Using VASP 6.6.1 with PBEsol, the defect formation energy and density of states near the Fermi level of 8 ruthenium vacancies were calculated, and they are listed in the following table.

| crystal | crystal structure | defect | defect formation energy (eV) | DOS within 0.4 eV of the Fermi level (states/eV per atom) |
|---|---|---|---|---|
| RuW | WC type | Ru vacancy, cell of 35 atoms | 3.2 | 0.87 |
| Ru3Re | P6_3/mmc | Ru vacancy, cell of 23 atoms | 3.2 | 0.76 |
| LiIn2Ru | Heusler | Ru vacancy, cell of 31 atoms | -0.2 | 0.44 |
| RuO2 | Pa-3 | Ru vacancy, cell of 23 atoms | 0.8 | 0.62 |
| RuTe2 | Pa-3 | Ru vacancy, cell of 23 atoms | 1.2 | 0.40 |
| Ru6WMo | P-6m2 | Ru vacancy (site 1 of 2), cell of 23 atoms | 3.0 | 0.99 |
| ScRuB | P-62m | Ru vacancy, cell of 26 atoms | 2.0 | 0.59 |
| Ru | hcp | Ru vacancy, cell of 35 atoms | 3.1 | 0.83 |

The density of states near the Fermi level of the Ru vacancy in Ru6WMo, 0.99 states/eV per atom, is the highest value in the table, and that of the Ru vacancy in RuTe2, 0.40 states/eV per atom, is the lowest. Crystals with a higher defect formation energy mostly have a higher density of states near the Fermi level as well. The Ru vacancy in Ru3Re goes against this tendency: its defect formation energy is higher than that of the Ru vacancy in Ru6WMo (3.2 eV against 3.0 eV), yet its density of states near the Fermi level is lower (0.76 states/eV per atom against 0.99 states/eV per atom). Only neutral defects are considered, and each energy assumes that atoms are exchanged with the pure elements.